The table below lists the volume per atom and density of 12 crystals of two elements, calculated with PBE0 in VASP. Keep in mind that the mean atomic mass is given by the formula. It is not an output of the calculations.

| crystal | volume per atom (Å³) | density (g/cm³) | mean atomic mass (u) |
|---|---|---|---|
| MgO (WC type) | 10 | 3.5 | 20 |
| MgO (zinc blende) | 12 | 2.8 | 20 |
| LiCl (rock salt) | 17 | 2.1 | 21 |
| Na2S (antifluorite) | 23 | 1.9 | 26 |
| MnSi (CsCl type) | 10 | 6.6 | 42 |
| SrO (rock salt) | 17 | 5.0 | 52 |
| Mg2Sn (antifluorite) | 26 | 3.6 | 56 |
| KBr (zinc blende) | 50 | 2.0 | 60 |
| BaS (rock salt) | 33 | 4.2 | 85 |
| InAs (zinc blende) | 28 | 5.6 | 95 |
| InPd (rock salt) | 20 | 9.3 | 111 |
| BaTe (CsCl type) | 38 | 5.8 | 132 |

In most cases, the crystals whose volume per atom is larger are also those whose mean atomic mass is higher. One exception is KBr, whose volume per atom of 50 Å³ is larger than the 20 Å³ of InPd, whilst its mean atomic mass, 60 u, is lower than 111 u. A further exception appears when LiCl is compared with MnSi. The volume per atom of LiCl is larger, at 17 Å³ versus 10 Å³, while the mean atomic mass of LiCl is lower, at 21 u versus 42 u.